# Density, elastic constant C11 and shear modulus of crystals of space group P6/mmm

For 10 crystals of space group P6/mmm the density, elastic constant C11 and shear modulus were computed with MACE-MPA-0, using MACE 0.3.16, and the results are listed below.

| crystal | density (g/cm³) | C11 (GPa) | shear modulus (GPa) |
|---|---|---|---|
| KMg9Co2 | 2.18 | 47.6 | 12.25 |
| CaMg9Fe2 | 2.38 | 73.0 | 20.13 |
| YMn6Si4Ge2 | 6.27 | 209.0 | 81.86 |
| LaGa2 | 6.37 | 136.2 | 49.05 |
| LaAg3Si2 | 7.15 | 96.0 | 17.82 |
| YZrCo6B4 | 7.58 | 366.6 | 117.97 |
| FeNiSn2 | 8.27 | 181.4 | 52.34 |
| HoB2 | 8.83 | 396.5 | 150.90 |
| In2Ni3Au | 9.69 | 157.2 | 39.53 |
| CeYIr6B4 | 14.52 | 435.1 | 118.86 |

In most cases, a crystal whose elastic constant C11 is higher also has a shear modulus that is higher. The trend does not hold everywhere. LaAg3Si2 has a higher elastic constant C11 than CaMg9Fe2 (96.0 GPa vs. 73.0 GPa), and still its shear modulus (17.82 GPa) is lower than that of CaMg9Fe2 (20.13 GPa). Averaged over the 3 entries that contain boron, the shear modulus is 129.24 GPa, compared with 39.00 GPa for the remaining ones.

Calculations of this kind do not tell us whether all of these crystals can actually be made, and some of them exist only on paper.